Crystals that contain lead compared by band gaps

For 10 crystals that contain lead, the band gaps were calculated with PBEsol using GPAW 26.7.0 with local orbitals, and the results are collected below. Each crystal structure had first been relaxed with r2SCAN, and these calculations build on that. The column for the mean atomic mass is taken from the formula rather than from the calculations. As a rule, PBEsol gives band gaps that are somewhat smaller than the measured ones.

\begin{tabular}{lrr}
\hline
crystal & mean atomic mass (u) & band gap (eV) \\
\hline
PbTiO3 (I4/m) & 60.6 & 2.180 \\
ZnCu2PbS4 (Pmn2\_1) & 66.0 & 0.000 \\
PbO2 (rutile) & 79.7 & 0.000 \\
Cs2SnPbCl6 (Fm-3m) & 80.4 & 1.280 \\
ZnPbS2 (P3m1) & 84.2 & 0.743 \\
MgPbSeS (P4/mmm) & 85.6 & 0.000 \\
ZnPbSeS (P4/mmm) & 95.9 & 0.000 \\
CsPbBrCl2 (P4/mmm) & 98.2 & 1.594 \\
TlPbBr3 (cubic perovskite) & 130.3 & 1.483 \\
TlPbI3 (Cmcm) & 158.5 & 2.033 \\
\hline
\end{tabular}

In this table, the mean atomic mass and the band gap show no clear relation. Take PbO2 and Cs2SnPbCl6: their mean atomic mass hardly differs (79.7 u versus 80.4 u), yet their band gap is 0.000 eV and 1.280 eV. For the 4 crystals that contain sulfur, the mean band gap is 0.186 eV, while the other crystals average 1.428 eV.